The table lists the band gaps of 12 crystals of space group P3m1 that contain sulfur, calculated with rSCAN in GPAW 26.7.0. Before these calculations, the structures had been relaxed with PBE+D3(BJ). The mean atomic mass is derived from the formula alone.

| crystal | band gap (eV) | mean atomic mass (u) |
|---|---|---|
| Al4SeS3 | 1.58 | 35.38 |
| Ga3InSeS3 | 1.53 | 62.39 |
| Sn2Se3S | 0.81 | 84.40 |
| Mo2Se3S | 0.76 | 76.81 |
| Hf3SeS5 | 0.75 | 86.08 |
| ZrHfSe2S2 | 0.73 | 81.96 |
| WMoSeS3 | 0.73 | 75.82 |
| ZrHf2Se2S4 | 0.71 | 81.60 |
| ZrSeS | 0.70 | 67.42 |
| Ga4TeSeS2 | 0.41 | 68.70 |
| Ti2Se3S | 0.00 | 60.78 |
| TiSeS | 0.00 | 52.97 |

The mean atomic mass and the band gap vary here without a clear connection.